**Calculated c-axis Drude plasma energy, product of resistivity and mean free path, formation energy and lattice parameter a for crystals of space group P4mm**

The table lists the c-axis Drude plasma energy, product of resistivity and mean free path, formation energy and lattice parameter a of 12 crystals of space group P4mm, calculated with r2SCAN in the unnamed plane-wave code.

```
crystal    c-axis Drude plasma energy (eV)  resistivity × mean free path (×10⁻¹⁶ Ω m²)  formation energy (eV/atom)   a (Å)
CuRuMo2                              4.218                                        9.90                       0.218  3.1815
NiCu2Ag                              6.040                                        8.91                       0.144  2.7306
TaAl3Ag2                             3.881                                       12.69                       0.003  2.8079
Cu2AgPt                              6.596                                        9.34                      -0.025  2.8145
TiTaMo2                              5.235                                        6.50                      -0.083  3.1599
TaAl3Cu2                             4.978                                       10.02                      -0.110  2.7688
Ti2CuRu                              4.356                                       10.24                      -0.221  3.1631
TiIrRuW                              2.402                                        9.94                      -0.226  3.0418
TaCuRhRu                             3.418                                       15.44                      -0.334  3.1539
Pt2SiGe                              4.699                                       22.47                      -0.472  3.4947
TiIrRuGe                             2.266                                       12.71                      -0.520  3.1507
Al3NiCuRu                            4.780                                       11.00                      -0.584  2.9743
```

The largest product of resistivity and mean free path in the set belongs to Pt2SiGe, at 22.47 ×10⁻¹⁶ Ω m², while TiTaMo2 has the smallest product of resistivity and mean free path, at 6.50 ×10⁻¹⁶ Ω m². A larger product of resistivity and mean free path is, in most cases, accompanied by a lower formation energy. The trend does not hold for TaAl3Ag2 and TiIrRuW. Although the product of resistivity and mean free path of TaAl3Ag2 is larger (12.69 ×10⁻¹⁶ Ω m² compared with 9.94 ×10⁻¹⁶ Ω m²), its formation energy is higher, at 0.003 eV/atom against -0.226 eV/atom. The product of resistivity and mean free path of CuRuMo2 (9.90 ×10⁻¹⁶ Ω m²) is close to that of TiIrRuW (9.94 ×10⁻¹⁶ Ω m²), whereas their formation energy differs clearly, 0.218 eV/atom compared with -0.226 eV/atom.